All 18 crystals that contain magnesium in the table were calculated in the unnamed code with PBE, and the elastic constant C11 and elastic constant C12 given are the resulting values.

| crystal | structure | C11 (GPa) | C12 (GPa) |
|---|---|---|---|
| MgZnSi2O6 | R3 | 408.04 | 142 |
| Mg2GeSnO6 | R3 | 301.96 | 113 |
| Mg2HfSnO6 | R3 | 283.99 | 111 |
| MgSnO3 | R-3 | 271.01 | 114 |
| Sr2MgMoO6 | Fm-3m | 229.05 | 79 |
| CaMgHf2P4 | P4/mmm | 216.21 | 32 |
| MgZn2Cd3O6 | P3m1 | 133.78 | 79 |
| MgZrTlAg | F-43m | 100.99 | 66 |
| MgTiTlAg | F-43m | 98.62 | 65 |
| Mg4SiSn3P8 | P3m1 | 86.70 | 47 |
| Mg3ZnSe3S | R3m | 80.68 | 38 |
| Mg3Zn3TeSe3S2 | P31m | 78.79 | 39 |
| Mg5ZnSe6 | R3 | 70.88 | 38 |
| Mg6Te2SeS3 | P31m | 67.07 | 35 |
| MgZn2CdTe4 | P-4m2 | 64.64 | 19 |
| MgHgTeSe | P3m1 | 59.25 | 32 |
| RbMg2AsSe | I-4m2 | 46.73 | 25 |
| LiMg | CsCl type | 35.90 | 20 |

In this set, MgZn2CdTe4 has the lowest elastic constant C12, at 19 GPa, and MgZnSi2O6 the highest elastic constant C12, at 142 GPa. Crystals with a higher elastic constant C11 mostly show a higher elastic constant C12 as well, with some exceptions. Comparing CaMgHf2P4 and Mg3Zn3TeSe3S2 shows an exception. The elastic constant C11 is higher for CaMgHf2P4 (216.21 GPa) than for Mg3Zn3TeSe3S2 (78.79 GPa). The elastic constant C12, however, is lower for CaMgHf2P4 (32 GPa) than for Mg3Zn3TeSe3S2 (39 GPa). Of the crystals in the table, 6 contain oxygen. Their mean elastic constant C12 is 106 GPa, while that of the others is 38 GPa.